### Results for crystals that contain ruthenium: formation energy, mean nearest-neighbour distance and density

Using UPET 0.3.1 with PET-OMat-S, we computed the formation energy, mean nearest-neighbour distance and density of 9 crystals that contain ruthenium. The table gives the values. The mean atomic mass in the table was taken from the formula, not calculated.

| crystal | structure | formation energy (eV/atom) | mean nearest-neighbour distance (Å) | density (g/cm³) | mean atomic mass (u) |
|---|---|---|---|---|---|
| RuRe | R-3m | 0.0551 | 2.735 | 16.5 | 143.6 |
| LaRu4Sb12 | Im-3 | -0.3364 | 2.689 | 8.1 | 117.9 |
| AlRu5 | P-62m | -0.0742 | 2.674 | 10.6 | 88.7 |
| NbRu | Cmmm | -0.0477 | 2.668 | 10.0 | 97.0 |
| LaRu2Ge2 | I4/mmm | -0.6666 | 2.633 | 8.5 | 97.3 |
| NiRu | P3m1 | 0.1494 | 2.560 | 10.6 | 79.9 |
| PdRuGe2 | Pmn2_1 | -0.3530 | 2.492 | 9.3 | 88.2 |
| MnCoRu2 | Imm2 | 0.1765 | 2.480 | 10.2 | 79.0 |
| RuSi2 | fluorite | -0.2871 | 2.459 | 5.7 | 52.4 |

In most cases, the crystals with the higher formation energy also showed the higher density. Comparing MnCoRu2 with RuRe gave an exception. MnCoRu2 had a higher formation energy, 0.1765 eV/atom against 0.0551 eV/atom, and still a density that was lower, 10.2 g/cm³ against 16.5 g/cm³. The formation energy was highest for MnCoRu2 (0.1765 eV/atom) and lowest for LaRu2Ge2 (-0.6666 eV/atom).